For 10 crystals that contain manganese, we calculated the degree of spin polarisation near the Fermi level, maximum atomic spin moment and Fermi velocity. The calculations used PBE and were carried out in GPAW 26.7.0. The geometries used here were relaxed in advance with PBEsol.

| crystal | degree of spin polarisation (%) | max. spin moment of an atom (μB) | mean Fermi velocity (×10⁵ m/s) |
|---|---|---|---|
| MnCrBiP (P3m1) | 5 | 2.392 | 2.97 |
| MnCrAsP (P3m1) | 6 | 2.058 | 3.03 |
| MnAs (NiAs type) | 16 | 2.514 | 3.32 |
| MnRu3 (R-3m) | 17 | 3.009 | 2.83 |
| MnCu3 (Cmmm) | 29 | 3.182 | 4.38 |
| BaMnCu2 (P4/mmm) | 33 | 3.640 | 4.49 |
| LaMnGa2 (P4/mmm) | 35 | 3.064 | 3.06 |
| MnZn3 (Cmmm) | 42 | 2.654 | 4.07 |
| MnW2Si (Heusler) | 42 | 1.741 | 3.69 |
| MnRu2Si (Heusler) | 96 | 2.795 | 2.96 |

For this set of crystals, the degree of spin polarisation near the Fermi level does not track the Fermi velocity.